**Calculated minimum direct gap, volume per atom and effective electron mass for crystals of four elements**

The table below gives the minimum direct gap, volume per atom and effective electron mass for 9 crystals of four elements. All numbers come from HSE06 calculations run in VASP.

```
crystal             minimum direct gap (eV)  volume per atom (Å³)  electron mass (mₑ)
Ti2SiGeO8 (I-4m2)                       4.5                 9.995               3.036
Li8TiSnO8 (Amm2)                        5.3                10.174               0.724
Ba2TaBiO6 (C2/m)                        3.6                15.679               0.485
Al4Sb2AsP (Cm)                          1.7                25.204               0.335
Ga2BAs2P (Imm2)                         1.4                18.530               0.306
HfCd4SiO8 (P2/m)                        2.8                12.017               0.262
MgBeCd2Te4 (P3m1)                       2.1                31.608               0.148
ZnAlSbSe (R3m)                          1.0                26.391               0.141
Cu2HgSiSe4 (I-42m)                      1.0                22.797               0.114
```

Of all crystals in the table, MgBeCd2Te4 has the largest volume per atom, at 31.608 Å³. Ti2SiGeO8 has the smallest volume per atom, at 9.995 Å³. The columns for minimum direct gap and volume per atom show a trend. The volume per atom mostly decreases as the minimum direct gap increases.

The trend does not hold for MgBeCd2Te4 and Cu2HgSiSe4. MgBeCd2Te4 has a minimum direct gap of 2.1 eV, while Cu2HgSiSe4 has 1.0 eV. However, MgBeCd2Te4 has a volume per atom of 31.608 Å³, which is larger than the 22.797 Å³ of Cu2HgSiSe4. A mean volume per atom of 11.966 Å³ is found for the 4 crystals that contain oxygen. The remaining crystals give a mean of 24.906 Å³.